# Crystals of space group R3m that contain selenium with their calculated band gaps

Listed are 9 crystals of space group R3m that contain selenium and their band gaps. The calculations used PBEsol+D3(BJ) and were carried out in GPAW 26.7.0. Before these calculations, the structures had been relaxed with PBE+D3(BJ). No calculation lies behind the mean atomic mass. It follows directly from the formula.

| crystal | band gap (eV) | mean atomic mass (u) |
|---|---|---|
| Bi2TeSeS | 0.76 | 131 |
| Bi2Sb2Te2Se3S | 0.43 | 119 |
| Sb2Te2Se | 0.17 | 116 |
| InSbTe2Se | 0.00 | 114 |
| GaBiTeSe2 | 0.00 | 113 |
| GaSbTe2Se | 0.00 | 105 |
| GaSbTeSe2 | 0.00 | 95 |
| GaSe | 0.67 | 74 |
| GaInSeS | 0.68 | 74 |

The 3 crystals that contain sulfur have a mean band gap of 0.62 eV. For the others, the mean is 0.14 eV. Between the mean atomic mass and the band gap, this table shows no clear connection.

Calculations of this kind do not show whether all of these crystals can be made. Some of them exist only on paper.